Listed here are 6 crystals of space group P6_322 that contain nitrogen with their volume per atom and lattice parameter c. These are calculated values, obtained with PBE in GPAW, not measurements.

<table>
<tr><th>crystal</th><th>volume per atom (Å³)</th><th>c (Å)</th></tr>
<tr><td>Co3N</td><td>9.72</td><td>4.3335</td></tr>
<tr><td>Cu3N</td><td>11.31</td><td>4.4976</td></tr>
<tr><td>Ni3N</td><td>9.92</td><td>4.2983</td></tr>
<tr><td>Mg3N</td><td>16.40</td><td>5.1452</td></tr>
<tr><td>Cd3N</td><td>19.01</td><td>5.7156</td></tr>
<tr><td>Fe3N</td><td>10.22</td><td>4.3223</td></tr>
</table>

Broadly, the lattice parameter c follows the volume per atom: a larger volume per atom mostly goes with a larger lattice parameter c. One exception is Ni3N. Its volume per atom is larger than that of Co3N (9.92 Å³ against 9.72 Å³), yet its lattice parameter c is smaller (4.2983 Å against 4.3335 Å). The lattice parameter c ranges from 4.2983 Å for Ni3N to 5.7156 Å for Cd3N.